Density of states near the Fermi level, maximum atomic spin moment and work function calculated for films that contain iron

The table below lists the density of states near the Fermi level, maximum atomic spin moment and work function of 6 films that contain iron, all calculated with HSE06 in the unnamed plane-wave code. The crystal structures had been relaxed beforehand with another method, r2SCAN.

| crystal | crystal structure | film | DOS within 0.2 eV of the Fermi level (states/eV per atom) | max. spin moment of an atom (μB) | work function (eV) |
|---|---|---|---|---|---|
| Sr2FeCuSO3(100) | P4/nmm | 3.8 Å | 0.173 | 3.9 | 3.021 |
| Al3Fe4(101) | I4/mmm | 8.7 Å | 0.290 | 3.1 | 3.825 |
| GaFe3(311) | Cu3Au type | 5.4 Å | 0.298 | 3.3 | 4.112 |
| Fe3Pt(311) | Cu3Au type | 5.5 Å | 0.266 | 3.5 | 4.169 |
| Fe2Co3Ge(10-10) | P-3m1 | 10.3 Å | 0.159 | 3.4 | 4.281 |
| FeSn(10-11) | P6/mmm | 8.4 Å | 0.319 | 3.1 | 4.342 |

Crystals with a higher density of states near the Fermi level tend to have a smaller maximum atomic spin moment, though the rule is not without exceptions. One departure from the rule is found in Sr2FeCuSO3(100), whose density of states near the Fermi level of 0.173 states/eV per atom is higher than the 0.159 states/eV per atom of Fe2Co3Ge(10-10), while its maximum atomic spin moment of 3.9 μB is larger than the 3.4 μB of Fe2Co3Ge(10-10).